We calculated the band gaps for 7 crystals that contain chlorine and collected the results in the table below. The method was LAK, and the program was VASP 6.6.1. We did not relax the structures in this step. They had already been relaxed with PBE. Unlike the other columns, the mean atomic mass needed no calculation. We worked it out from the formula.

| crystal | structure | band gap (eV) | mean atomic mass (u) |
|---|---|---|---|
| Hg2AsCl | P3m1 | 0.000 | 127.9 |
| Hg2BiCl | R3m | 0.000 | 161.4 |
| Pb2SbCl | P4/mmm | 0.000 | 142.9 |
| Ag4I3Cl | Pm-3m | 1.039 | 106.0 |
| Cd3Br2Cl2F2 | Fmmm | 3.025 | 67.3 |
| CsRbICl | R3m | 4.041 | 95.2 |
| Cs2ZnCdBr3Cl3 | P3m1 | 4.062 | 79.0 |

As a rule, a higher mean atomic mass went along with a smaller band gap in this table. The rule was a tendency, and it had exceptions. Not all crystals followed this. Compared with Cd3Br2Cl2F2, CsRbICl had a higher mean atomic mass, 95.2 u against 67.3 u, and still a larger band gap, 4.041 eV against 3.025 eV.